## How crystals that contain gallium compare: density, band gap and Fermi velocity

VASP 6.6.1 was used to compute the density, band gap and Fermi velocity of 9 crystals that contain gallium with PBEsol. The table collects the results.

<table>
<tr><th>crystal</th><th>density (g/cm³)</th><th>band gap (eV)</th><th>mean Fermi velocity (×10⁵ m/s)</th></tr>
<tr><td>GaInAgPt (F-43m)</td><td>11.71</td><td>0.0</td><td>7.825</td></tr>
<tr><td>LiGaPd2 (Heusler)</td><td>9.04</td><td>0.0</td><td>6.308</td></tr>
<tr><td>MnGa (P4/mmm)</td><td>8.10</td><td>0.0</td><td>5.170</td></tr>
<tr><td>GaCuAu2 (Heusler)</td><td>14.52</td><td>0.0</td><td>11.996</td></tr>
<tr><td>GaNi3 (Fm-3m)</td><td>9.26</td><td>0.0</td><td>3.102</td></tr>
<tr><td>ScNbGa2 (Pmm2)</td><td>6.49</td><td>0.0</td><td>3.050</td></tr>
<tr><td>Y2GaAg (P4/mmm)</td><td>6.57</td><td>0.0</td><td>3.438</td></tr>
<tr><td>GaCuO2 (P-6m2)</td><td>6.06</td><td>0.0</td><td>2.803</td></tr>
<tr><td>GaCu3 (Cu3Au type)</td><td>8.97</td><td>0.0</td><td>10.933</td></tr>
</table>

GaCuAu2 has the highest density in the table, at 14.52 g/cm³. GaCuO2 has the lowest, at 6.06 g/cm³. Sort the crystals by Fermi velocity, and the density mostly climbs along with it. The tendency does not hold for MnGa and GaNi3. With 5.170 ×10⁵ m/s against 3.102 ×10⁵ m/s, MnGa has the higher Fermi velocity, but with 8.10 g/cm³ against 9.26 g/cm³, its density is lower. Band gaps calculated with PBEsol are usually smaller than measured ones.